# Table of minimum direct gap and ionisation energy for films that contain chlorine

The table lists the minimum direct gap and ionisation energy of 11 films that contain chlorine, calculated with PBE in the unnamed plane-wave code.

```
crystal              crystal structure                     film  minimum direct gap (eV)  ionisation energy (eV)
Cs5Br2Cl3(110)                       –  14 Å, Br at the surface                     3.97                    5.16
Sr3Hg2PbCl12(11-20)                  –   8 Å, Hg at the surface                     2.34                    6.42
SrPbCl4(11-20)                    R-3m                    5.0 Å                     4.16                    6.99
CaClF(11-20)                  P6_3/mmc                    7.9 Å                     5.30                    7.05
Cs5Cl3F2(110)                        –   14 Å, F at the surface                     3.53                    4.30
SrClF(100)                      P4/nmm                    4.2 Å                     5.68                    7.75
NaHClF(11-20)                      R3m                    4.1 Å                     5.33                    7.47
PbSbClO2(100)                     Cmcm                   11.4 Å                     1.86                    6.10
Cs2BrCl(10-10)                    R-3m                    5.9 Å                     3.91                    5.36
LaClO(101)                      P4/nmm                   14.2 Å                     4.03                    6.50
Na4MgTe2Cl2(100)                I4/mmm                   11.8 Å                     1.86                    4.30
```

A close match in ionisation energy between Sr3Hg2PbCl12(11-20) and LaClO(101), 6.42 eV and 6.50 eV, did not carry over to the minimum direct gap, which was 2.34 eV and 4.03 eV. As a tendency, crystals with a higher ionisation energy also showed a larger minimum direct gap. This did not hold for Sr3Hg2PbCl12(11-20) and Cs5Br2Cl3(110). Sr3Hg2PbCl12(11-20) had a higher ionisation energy (6.42 eV, against 5.16 eV for Cs5Br2Cl3(110)), and yet its minimum direct gap was smaller: 2.34 eV against 3.97 eV. For the crystals that contain caesium, 3 in all, the mean ionisation energy came to 4.94 eV. The others averaged 6.57 eV.